Crystals that contain mercury: maximum zone-centre phonon frequency without LO shift and band gap

Below are the maximum zone-centre phonon frequency without LO shift and band gap of 13 crystals that contain mercury. They come from PBE+D3(BJ) calculations in VASP.

| crystal | structure | max. phonon at Γ, no LO shift (cm⁻¹) | band gap (eV) |
|---|---|---|---|
| HgPbI4 | R-3m | 128 | 1.17 |
| HgI2 | P4_2/nmc | 133 | 1.06 |
| CdHgI2Br2 | P-4m2 | 168 | 1.22 |
| ZnHgBiI | P3m1 | 179 | 0.00 |
| Hg2AsBr | R3m | 186 | 0.00 |
| Hg2AsCl | R3m | 187 | 0.00 |
| Hg2AsI | R3m | 189 | 0.00 |
| CdHgCl4 | P-4m2 | 261 | 1.89 |
| MgHgI4 | P2_1/m | 296 | 1.60 |
| HgS | P3_221 | 322 | 1.22 |
| MgHgS2 | P3m1 | 335 | 0.85 |
| Hg2BrN | R3m | 472 | 0.00 |
| HgO | P3_221 | 552 | 1.18 |

For maximum zone-centre phonon frequency without LO shift, HgO stands at the top with 552 cm⁻¹. HgPbI4 stands at the bottom with 128 cm⁻¹. The band gap does not follow the maximum zone-centre phonon frequency without LO shift in any clear way here. Measured band gaps are usually larger than those calculated with PBE+D3(BJ).